Below are the maximum shift of a host atom, defect formation energy and outward shift of the neighbours of 10 point defects in crystals that contain germanium. All values come from calculations with PET-OMAD-S in UPET 0.3.1.

```
crystal,crystal structure,defect,max. shift of a host atom (Å),defect formation energy (eV),mean outward shift of neighbours (Å)
Si9Ge,R3m,"Si vacancy (site 7 of 9), cell of 39 atoms",1.6,2.52,-0.6
GeSn,zinc blende,"Ge vacancy, cell of 31 atoms",0.5,1.46,-0.5
Si3Ge2C,Imm2,"C-on-Ge antisite, cell of 30 atoms",0.4,0.83,-0.3
Si6GeC5,P31m,"C vacancy (site 2 of 2), cell of 35 atoms",0.2,2.70,0.0
Si6Ge5C,Pmm2,"C vacancy, cell of 47 atoms",0.3,0.40,0.0
WMo2Ge6,C2/m,"Mo-on-Ge antisite (next to 5 Ge and 5 Mo), cell of 27 atoms",0.1,1.97,0.0
Pd4SiGe,P-6,"Ge-on-Si antisite (site 2 of 2), cell of 36 atoms",0.1,0.73,0.0
W2Mo2Si7Ge,Pm,"Ge-on-Mo antisite (site 2 of 2), cell of 24 atoms",0.1,4.83,0.1
Al2Ga2PdGe,R3m,"Ge-on-Pd antisite, cell of 24 atoms",0.2,2.26,0.1
SiGeSn,Pm,"Sn-on-Si antisite (next to 2 Ge, 1 Si and 1 Sn), cell of 24 atoms",0.2,0.08,0.2
```

Crystals with a larger maximum shift of a host atom tend to have a smaller outward shift of the neighbours, though not without exception. The trend does not hold for the Ge-on-Pd antisite in Al2Ga2PdGe and the Mo-on-Ge antisite in WMo2Ge6. Although the Ge-on-Pd antisite in Al2Ga2PdGe has the larger maximum shift of a host atom, 0.2 Å compared with 0.1 Å, its outward shift of the neighbours of 0.1 Å is larger than that of the Mo-on-Ge antisite in WMo2Ge6, 0.0 Å. The largest outward shift of the neighbours belongs to the Sn-on-Si antisite in SiGeSn, at 0.2 Å. The smallest outward shift of the neighbours belongs to the Si vacancy in Si9Ge, at -0.6 Å. Each defect is neutral, and its energy is counted for atoms exchanged with the pure elements.